# Crystals of space group R3m: elastic constant C11, elastic constant C33, elastic constant C44 and mean nearest-neighbour distance

Below are the elastic constant C11, elastic constant C33, elastic constant C44 and mean nearest-neighbour distance for 7 crystals of space group R3m. All values were calculated with PET-OMAD-S using UPET.

\begin{tabular}{lrrrr}
\hline
crystal & C11 (GPa) & C33 (GPa) & C44 (GPa) & mean nearest-neighbour distance (Å) \\
\hline
Hf2Ti2CN3 & 461.94 & 425 & 190.02 & 2.175 \\
Ge2SnN4 & 409.36 & 426 & 125.18 & 1.982 \\
MgZnO2 & 207.32 & 213 & 35.97 & 1.971 \\
ZnAl4As4S & 121.95 & 131 & 31.13 & 2.401 \\
In3B4Sb4As3 & 97.53 & 138 & 18.91 & 2.317 \\
LiAlS2 & 91.88 & 59 & 13.55 & 2.229 \\
LiAlPBr & 34.02 & 29 & 2.12 & 2.358 \\
\hline
\end{tabular}

For the mean nearest-neighbour distance, the extremes are ZnAl4As4S at 2.401 Å and MgZnO2 at 1.971 Å. A higher elastic constant C33 mostly goes with a smaller mean nearest-neighbour distance in this table. Hf2Ti2CN3 goes against this tendency. Its elastic constant C33 is higher than that of MgZnO2 (425 GPa against 213 GPa), yet its mean nearest-neighbour distance, 2.175 Å, is larger than the 1.971 Å of MgZnO2.